Below are 9 zinc vacancies in crystals that contain tellurium with their outward shift of the neighbours and maximum shift of a host atom. All values were calculated with MACE-MPA-0+D3(BJ) in MACE.

```
crystal      crystal structure                                      defect  mean outward shift of neighbours (Å)  max. shift of a host atom (Å)
Zn5Te3S2                   R3m  Zn vacancy (site 2 of 5), cell of 29 atoms                                -0.256                           0.30
MgZn3Te4                 I-42m  Zn vacancy (site 2 of 2), cell of 31 atoms                                -0.229                           0.24
MgZn5Te6                    Cm  Zn vacancy (site 2 of 5), cell of 23 atoms                                -0.217                           0.28
MgZn2Te3                  P3m1  Zn vacancy (site 1 of 2), cell of 23 atoms                                -0.176                           0.22
Zn3HgTe2Se2               Pmm2  Zn vacancy (site 3 of 3), cell of 31 atoms                                -0.170                           0.24
ZnCd3Te2Se2               Cmm2                Zn vacancy, cell of 31 atoms                                -0.163                           0.31
Mg2ZnCdTe4                  P1  Zn vacancy (site 1 of 2), cell of 31 atoms                                -0.129                           0.20
Mg2Zn3CdTe6               P3m1  Zn vacancy (site 1 of 3), cell of 35 atoms                                -0.090                           0.15
Zn6Te2Se3S                P3m1  Zn vacancy (site 5 of 6), cell of 35 atoms                                 0.025                           0.19
```

There is a general tendency for the maximum shift of a host atom to be smaller where the outward shift of the neighbours is larger. Take the Zn vacancy in ZnCd3Te2Se2 and the Zn vacancy in MgZn3Te4, which do not fit: the outward shift of the neighbours of the Zn vacancy in ZnCd3Te2Se2 is larger (-0.163 Å, against -0.229 Å for the Zn vacancy in MgZn3Te4), whilst its maximum shift of a host atom is larger (0.31 Å, against 0.24 Å). The mean outward shift of the neighbours is -0.103 Å for the 3 crystals that contain selenium and -0.183 Å for all the others.